For 9 crystals that contain copper I computed minimum optical phonon frequency, shear modulus and Poisson's ratio at the PBE level in CP2K. The table gives the values.

| crystal | min. optical phonon at Γ (cm⁻¹) | shear modulus (GPa) | Poisson's ratio |
|---|---|---|---|
| CuPtSb (half-Heusler) | 128.5 | 7 | 0.4696 |
| GaCuSi (half-Heusler) | 99.7 | 9 | 0.4500 |
| AlInCu2 (P2/m) | −28.2 | 19 | 0.3891 |
| GaInCu2O4 (P-3m1) | 24.9 | 40 | 0.3563 |
| GaCd2CuS4 (I-42m) | 65.9 | 23 | 0.3285 |
| Al4CuPt (P4/mmm) | 107.3 | 42 | 0.3265 |
| Al2NiCu (P4/mmm) | 144.0 | 61 | 0.3061 |
| Al2CuIr (P4/mmm) | 98.6 | 72 | 0.3048 |
| AlGaCu (half-Heusler) | 179.7 | 40 | 0.2972 |

The highest shear modulus in the table belongs to Al2CuIr (72 GPa), the lowest to CuPtSb (7 GPa). The Poisson's ratio and the shear modulus tend to move in opposite directions: a higher Poisson's ratio usually comes with a lower shear modulus. An exception is Al2NiCu: its Poisson's ratio (0.3061) is higher than that of AlGaCu (0.2972), yet its shear modulus (61 GPa) is higher than that of AlGaCu (40 GPa). The mean shear modulus is 47 GPa for the 5 crystals that contain aluminium and 20 GPa for those that do not.

A negative entry in the table of phonon frequencies marks an imaginary frequency. I take it as a sign that the structure is unstable in the form I computed.